Overview of change in volume per atom and distance to the site's neighbours for point defects in crystals that contain nickel

You'll find 18 point defects in crystals that contain nickel listed below together with their change in volume per atom and distance to the site's neighbours, each calculated with PBE using the unnamed code.

| crystal | crystal structure | defect | change in volume (%) | mean distance to neighbours (Å) |
|---|---|---|---|---|
| NiPdSi2 | P2_1/m | Sb-doped, cell of 32 atoms | 2.6 | 2.582 |
| LaNiC2 | Amm2 | Si-doped, cell of 32 atoms | 3.9 | 1.763 |
| Ni3SO6 | R3 | N-doped, cell of 40 atoms | -0.3 | 1.880 |
| NiSbO3 | R3 | F-doped, cell of 40 atoms | 1.0 | 2.310 |
| TaNi3 | Pmmn | Nb-doped, cell of 32 atoms | 0.0 | 2.609 |
| Rb2NiTe2 | Immm | Bi-doped, cell of 35 atoms | 0.9 | 2.622 |
| La7Ni3 | P6_3mc | 8.33% Pd | 0.7 | 3.024 |
| Ni5Pt3Si8 | Pm | 10% Pd | 1.3 | 2.629 |
| Ni2Pt2Si3Ge | P4mm | Sb-doped, −2% biaxial strain in the (001) plane, cell of 32 atoms | 1.8 | 2.749 |
| NiIr11 | P-6m2 | 9.09% Cu | -1.2 | 2.701 |
| AlNi | R-3m | Pd-doped, +1.6% biaxial strain in the (0001) plane, cell of 32 atoms | 0.6 | 2.695 |
| LaNi2 | cubic Laves | Zn-doped, cell of 24 atoms | 1.5 | 2.611 |
| Ni3W2Si | P6_3/mmc | 8.33% Nb | 0.6 | 2.808 |
| Ni3S2 | R32 | 7.14% Cl, −3% biaxial strain in the (0001) plane | 0.6 | 2.339 |
| Ni3Pt | Cu3Au type | 25% Ag | 0.8 | 2.617 |
| AlNi2O4 | I4_1/amd | Cr-doped, cell of 28 atoms | 0.5 | 1.977 |
| CoNiPt | P3m1 | Al-doped, cell of 27 atoms | -0.9 | 2.640 |
| Co3NiSi8 | I4/mmm | Fe-doped, cell of 48 atoms | -0.1 | 2.315 |

There is no obvious link between the distance to the site's neighbours and the change in volume per atom here. If you take the 3 crystals that contain lanthanum, their mean change in volume per atom comes to 2.0 %, against 0.5 % for the remainder. Si-doped LaNiC2 has the largest change in volume per atom in the table, at 3.9 %, and NiIr11 with 9.09% Cu the smallest, at -1.2 %.